### Point defects in crystals that contain germanium: change in volume per atom, distance to the site's neighbours, substitution energy and density of states near the Fermi level

We calculated change in volume per atom, distance to the site's neighbours, substitution energy and density of states near the Fermi level for 8 point defects in crystals that contain germanium with PBEsol, running GPAW 26.7.0. The values follow.

| crystal | crystal structure | defect | change in volume (%) | mean distance to neighbours (Å) | substitution energy (eV) | DOS within 0.4 eV of the Fermi level (states/eV per atom) |
|---|---|---|---|---|---|---|
| SnGeSiC | P3m1 | Bi-doped, cell of 36 atoms | 1.45 | 2.460 | 1.3 | 0.13 |
| Ge | R-3 | Si-doped, cell of 32 atoms | -0.50 | 2.442 | 0.2 | 0.14 |
| Si4GeC | P3m1 | Al-doped, cell of 24 atoms | -0.95 | 1.972 | 0.1 | 0.16 |
| MoSiGe | I4mm | W-doped, cell of 27 atoms | 0.09 | 2.656 | 0.6 | 0.18 |
| SiGe2C | P3m1 | Mg-doped, cell of 36 atoms | -0.65 | 2.024 | 0.6 | 0.19 |
| CaGaGe | P6_3/mmc | As-doped, cell of 36 atoms | 0.29 | 2.591 | -0.1 | 0.24 |
| NbGeSb | P4/nmm | Pb-doped, cell of 24 atoms | 0.58 | 3.055 | 0.8 | 0.27 |
| SrPd2Ge2 | I4/mmm | Ga-doped, cell of 25 atoms | 0.18 | 2.559 | 0.0 | 0.54 |

Broadly, change in volume per atom rises with distance to the site's neighbours. W-doped MoSiGe and Bi-doped SnGeSiC go against this tendency. The distance to the site's neighbours of W-doped MoSiGe is 2.656 Å and that of Bi-doped SnGeSiC is 2.460 Å, but the change in volume per atom of W-doped MoSiGe, 0.09 %, is smaller than that of Bi-doped SnGeSiC, 1.45 %. The largest distance to the site's neighbours is that of Pb-doped NbGeSb, at 3.055 Å, and the smallest is that of Al-doped Si4GeC, at 1.972 Å. For Bi-doped SnGeSiC and Si-doped Ge the distances to the site's neighbours are nearly equal, 2.460 Å and 2.442 Å, while the changes in volume per atom differ clearly, 1.45 % and -0.50 %.

Defect energies are for neutral defects, with atoms exchanged with the pure elements.